Below you will find mean nearest-neighbour distance, minimum direct gap and density of 13 crystals of space group Pm. The numbers come from PBEsol calculations run in VASP 6.6.1.

| crystal | mean nearest-neighbour distance (Å) | minimum direct gap (eV) | density (g/cm³) |
|---|---|---|---|
| ZnAl2SiN4 | 1.8131 | 2.41 | 4.1 |
| TaNb2AsO10 | 1.8457 | 0.71 | 5.4 |
| YAl3N4 | 1.9171 | 2.98 | 3.9 |
| MgZn4Cd3O8 | 2.0147 | 0.29 | 5.8 |
| MgSc2In2CdO8 | 2.0564 | 1.78 | 5.3 |
| Al5GaP6 | 2.3654 | 1.45 | 2.6 |
| Al3GaAs3P | 2.4132 | 1.23 | 3.8 |
| Al5Ga2InAs6P2 | 2.4265 | 1.19 | 4.1 |
| Al2In4SbP5 | 2.4678 | 0.27 | 4.4 |
| La8Te3Se3N4 | 2.6174 | 0.67 | 6.3 |
| AlGa2Sb3 | 2.6505 | 0.31 | 5.1 |
| Al3Ga2InSb6 | 2.6690 | 0.56 | 4.9 |
| Cd3HgTe4 | 2.8119 | 0.24 | 6.3 |

In most cases a larger minimum direct gap goes along with a smaller mean nearest-neighbour distance. Al5Ga2InAs6P2 goes against this: its minimum direct gap is larger than that of MgZn4Cd3O8 (1.19 eV against 0.29 eV), yet its mean nearest-neighbour distance is larger (2.4265 Å against 2.0147 Å). The mean nearest-neighbour distance is largest for Cd3HgTe4, at 2.8119 Å, and smallest for ZnAl2SiN4, at 1.8131 Å.